Crystals of space group Pm that contain phosphorus: band gap, density and mean nearest-neighbour distance

For 6 crystals of space group Pm that contain phosphorus, the band gap, density and mean nearest-neighbour distance were calculated with PBEsol using the unnamed code, and the results are collected in the table below. The mean atomic mass listed in the table is not a result of the calculations but follows directly from the chemical formula.

| crystal | band gap (eV) | mean atomic mass (u) | density (g/cm³) | mean nearest-neighbour distance (Å) |
|---|---|---|---|---|
| Al2B4Sb2PN3 | 0.000 | 34.5 | 4.24 | 1.7705 |
| Al6Sb3As2P | 0.527 | 59.0 | 3.86 | 2.4853 |
| AlGa3SbAsP2 | 0.389 | 61.8 | 4.52 | 2.4035 |
| Al4Ga2Sb3AsP2 | 0.324 | 62.5 | 4.18 | 2.4740 |
| Ga6Sb3As2P | 0.000 | 80.4 | 5.33 | 2.4721 |
| In6Sb3As2P | 0.000 | 102.9 | 5.55 | 2.6564 |

Crystals with a larger band gap tend to have a lower density, although the relation is not strict. The tendency does not hold for AlGa3SbAsP2 and Al2B4Sb2PN3. The band gap is 0.389 eV for AlGa3SbAsP2 and 0.000 eV for Al2B4Sb2PN3, but the density of AlGa3SbAsP2, 4.52 g/cm³, is higher than the 4.24 g/cm³ of Al2B4Sb2PN3.